Crystals of space group P3m1: lattice parameters a

The table lists the lattice parameters a of 10 crystals of space group P3m1, calculated with PBE+D3(BJ) in GPAW. The mean atomic mass is not a result of the calculations but follows from the formula.

| crystal | a (Å) | mean atomic mass (u) |
|---|---|---|
| In2AgAu2 | 3.0455 | 146.29 |
| Hf3Ti2Te4Se6 | 3.6920 | 107.70 |
| WMoTe2SeS | 3.3476 | 107.67 |
| Ta2NbWSe8 | 3.3825 | 105.87 |
| AgSbTeO | 3.5064 | 93.31 |
| Ta2SeS3 | 3.3569 | 89.51 |
| Ga4In4Se7S | 3.8771 | 82.69 |
| Hf2TiSe3S3 | 3.5980 | 81.99 |
| Al2Sb4As3P3 | 3.8688 | 71.56 |
| Ga4Cu4Se5S3 | 3.7936 | 64.01 |

Of all entries, Ga4In4Se7S reaches the largest lattice parameter a (3.8771 Å), while In2AgAu2 stays at the smallest (3.0455 Å). The mean atomic mass and the lattice parameter a largely move in opposite directions. Hf3Ti2Te4Se6 and Ta2SeS3 go against this tendency: Hf3Ti2Te4Se6 has the higher mean atomic mass (107.70 u against 89.51 u), yet its lattice parameter a is larger (3.6920 Å against 3.3569 Å). Such calculations leave open whether all these crystals can be made, and several of them exist only as calculated structures.